**Point defects in crystals that contain selenium compared by change in volume per atom and distance to the site's neighbours**

Below are the change in volume per atom and distance to the site's neighbours of 10 point defects in crystals that contain selenium. They come from SevenNet-l3i5+D3(BJ) calculations in SevenNet.

\begin{tabular}{lrrrr}
\hline
crystal & crystal structure & defect & change in volume (\%) & mean distance to neighbours (Å) \\
\hline
InSe & P6\_3/mmc & C-doped, cell of 32 atoms & -2.6 & 2.0931 \\
WSe2 & P6\_3/mmc & Ru-doped, cell of 24 atoms & -0.3 & 2.4959 \\
SnSeS & P6\_3mc & Sb-doped, +1.6\% biaxial strain in the (0001) plane, cell of 24 atoms & -1.4 & 2.5258 \\
Sn3Se4S2 & P-3m1 & 12.5\% P & -1.0 & 2.5852 \\
SnSe2 & CdI2 type & Al-doped, cell of 27 atoms & -2.2 & 2.5920 \\
Ga4TeSe3 & P6\_3mc & 12.5\% Ge & -0.7 & 2.6706 \\
Ga4Se3S & P3m1 & Bi-doped, +2\% biaxial strain in the (0001) plane, cell of 32 atoms & 0.5 & 2.6800 \\
Mg3Se2S & I-4m2 & 10\% Sb & 1.7 & 2.6808 \\
GaInSe2 & P-3m1 & 12.5\% Pb, −1.2\% biaxial strain in the (0001) plane & 0.8 & 2.7683 \\
Se & P3\_121 & Bi-doped, cell of 27 atoms & 1.0 & 2.7824 \\
\hline
\end{tabular}

Change in volume per atom and distance to the site's neighbours mostly rise together. A larger change in volume per atom usually comes with a larger distance to the site's neighbours. Ru-doped WSe2 and Al-doped SnSe2 go against this trend. The change in volume per atom of Ru-doped WSe2 is larger (-0.3 % against -2.2 %). Yet its distance to the site's neighbours is smaller: 2.4959 Å against 2.5920 Å.